### Comparison of crystals of three elements by band gaps

For 10 crystals of three elements, the table gives the band gaps. These are calculated values, obtained with LDA in GPAW. The crystal structures were relaxed beforehand with PBE+D3(BJ), a different method from the one used for the values here. Unlike the other columns, the mean atomic mass comes from the formula alone and needs no calculation.

```
crystal	band gap (eV)	mean atomic mass (u)
CrWO6 (Pm)	1.8	41
MgSnO2 (P4mm)	1.4	44
Pt2SnS6 (P-31m)	0.8	78
AuBiO2 (P3m1)	0.7	109
NbI2O (C2)	0.6	91
CdB2I8 (P-3m1)	0.5	104
Al2PN (P-6m2)	0.0	25
TiSn3Se8 (P-3m1)	0.0	86
PtSeS (P6_3mc)	0.0	102
FeSbS4 (Cm)	0.0	51
```

Knowing the mean atomic mass of a crystal here tells you little about its band gap, because the two do not track each other in any clear way. Among these crystals, 4 contain oxygen. Their mean band gap is 1.1 eV, while the rest have a mean band gap of 0.2 eV.